The following 7 crystals that contain aluminium are shown with elastic constant C44 and minimum optical phonon frequency. The calculations used MACE-MPA-0 and were run in MACE 0.3.16.

```
crystal      structure  C44 (GPa)  min. optical phonon at Γ (cm⁻¹)
Al2In5Sb7          R3m       15.7                            20.16
AlIn5As2P4        P3m1       24.3                            31.63
LaAl3O6           P3m1       21.7                            37.77
Al3Ga2SbAs4        R3m       27.0                            38.15
Al3Ni2Ag3         P4mm       61.1                            70.87
SrAl2SnO6        P-3m1       89.1                            89.49
Al2NiPtRu         I4mm      109.9                           110.99
```

- The elastic constant C44 is highest for Al2NiPtRu (109.9 GPa) and lowest for Al2In5Sb7 (15.7 GPa).
- Most pairs of crystals follow one pattern. The one with the higher elastic constant C44 also has the higher minimum optical phonon frequency.
- Not every pair fits. For AlIn5As2P4 the elastic constant C44 is 24.3 GPa, for LaAl3O6 it is 21.7 GPa, so AlIn5As2P4 has the higher elastic constant C44. Its minimum optical phonon frequency, 31.63 cm⁻¹, is still lower than that of LaAl3O6, 37.77 cm⁻¹.